**Band gaps calculated for crystals that contain indium**

For 10 crystals that contain indium, the band gaps were computed at the LDA level with CP2K. The results are collected in the table. The crystal structures were relaxed beforehand with PBEsol. Unlike the other values, the mean atomic mass follows from the chemical formula.

```
crystal	band gap (eV)	mean atomic mass (u)
InAg (P6/mmm)	0.0	111.3
In8As7P (I-42m)	0.0	92.1
InCu (P4/mmm)	0.0	89.2
Ga4InAs5 (R3m)	0.0	76.8
ZnIn2O4 (spinel)	1.2	51.3
AlIn2N3 (Cmc2_1)	1.0	49.8
Ga5InN6 (Cm)	1.3	45.6
InBN2 (P-4m2)	0.9	38.4
Sc4InN5 (C2/m)	0.6	36.5
ScAl2InN4 (P2/m)	1.8	33.7
```

A mean band gap of 1.1 eV is found for the 5 crystals that contain nitrogen, compared with 0.2 eV for the remainder. Where the mean atomic mass is higher, the band gap is, as a rule, smaller. This tendency is not followed by ZnIn2O4 and Sc4InN5. Although ZnIn2O4 has the higher mean atomic mass (51.3 u against 36.5 u), its band gap is larger (1.2 eV against 0.6 eV). Band gaps calculated with LDA are usually smaller than measured ones.